Using PBE in Quantum ESPRESSO 7.5, we obtained the work function, maximum atomic spin moment and density of states near the Fermi level of 11 films that contain manganese. The table shows them.

```
crystal            crystal structure                    film  work function (eV)  max. spin moment of an atom (μB)  DOS within 0.2 eV of the Fermi level (states/eV per atom)
MnZnTe2(10-10)                 P-3m1                   7.1 Å               4.786                             4.157                                                        0.4
MnCrTe2(11-20)                   R3m                   6.6 Å               4.715                             4.093                                                        0.5
MnCoPd2(110)                    Pmmm                   6.7 Å               4.674                             3.986                                                        1.0
MnNiAs(110)             half-Heusler                   6.0 Å               4.450                             3.647                                                        0.5
MnCoSb(110)             half-Heusler                   6.2 Å               4.364                             3.499                                                        0.9
VMnNi4Si2(110)                     –   8 Å, V at the surface               4.606                             3.229                                                        1.0
VMnP(100)                     P4/nmm                   3.5 Å               4.362                             3.184                                                        1.1
MnGa(101)                     P4/mmm                  13.1 Å               4.529                             3.094                                                        0.6
MnCoGe(11-20)               P6_3/mmc                   4.1 Å               4.529                             2.971                                                        0.8
MnSi(001)                      P2_13                   9.1 Å               4.266                             2.668                                                        0.6
Mn3Fe3Ge8Pb4(100)                  –  9 Å, Pb at the surface               3.835                             2.655                                                        0.8
```

A trend links the two properties. When the maximum atomic spin moment is larger, the work function is usually larger as well. MnCoSb(110) and MnGa(101) go against this trend. The maximum atomic spin moment of MnCoSb(110) is larger (3.499 μB against 3.094 μB). Yet its work function is smaller: 4.364 eV against 4.529 eV. The largest work function in the table belongs to MnZnTe2(10-10) (4.786 eV). The smallest work function belongs to Mn3Fe3Ge8Pb4(100) (3.835 eV).